## Values of minimum direct gap and volume per atom across crystals of two elements

The table below holds the minimum direct gap and volume per atom of 17 crystals of two elements, obtained from r2SCAN+D3(BJ) calculations performed in the unnamed code. The mean atomic mass requires no calculation, as the formula determines it.

\begin{tabular}{lrrrr}
\hline
crystal & structure & mean atomic mass (u) & minimum direct gap (eV) & volume per atom (Å³) \\
\hline
CdF2 & fluorite & 50.1 & 4.33 & 12.92 \\
CS2 & rutile & 25.4 & 3.17 & 26.93 \\
SnS2 & Ibam & 60.9 & 2.45 & 29.16 \\
AsCl5 & P2\_1/c & 42.0 & 1.94 & 29.06 \\
SnO2 & P4\_2/mnm & 50.2 & 1.84 & 12.00 \\
ZrSe2 & Pca2\_1 & 83.1 & 1.10 & 22.96 \\
MgS & R3m & 28.2 & 4.22 & 22.34 \\
CS2 & Pnma & 25.4 & 3.31 & 25.96 \\
As2Se3 & P2\_1/c & 77.4 & 1.84 & 26.17 \\
PdSe2 & Fd-3m & 88.1 & 0.66 & 22.74 \\
AsSe2 & C2 & 77.6 & 1.48 & 26.54 \\
SnO2 & Pbcn & 50.2 & 2.16 & 11.78 \\
Lu2O3 & Ia-3 & 79.6 & 4.11 & 13.79 \\
SnF4 & I4/mmm & 38.9 & 4.43 & 12.86 \\
RuS2 & Pa-3 & 55.1 & 1.15 & 14.69 \\
ZrSe2 & CdI2 type & 83.1 & 1.34 & 25.53 \\
HfSe2 & CdI2 type & 112.1 & 1.78 & 25.22 \\
\hline
\end{tabular}

With 4.43 eV, SnF4 shows the largest minimum direct gap. PdSe2 shows the smallest, with 0.66 eV. Crystals with a larger minimum direct gap tend to have a lower mean atomic mass. Compared with SnO2 (P4_2/mnm), Lu2O3 has a larger minimum direct gap, 4.11 eV against 1.84 eV, and nevertheless a higher mean atomic mass, 79.6 u against 50.2 u. Averaged over the 6 crystals that contain selenium, the minimum direct gap is 1.37 eV. The remaining crystals average 3.01 eV.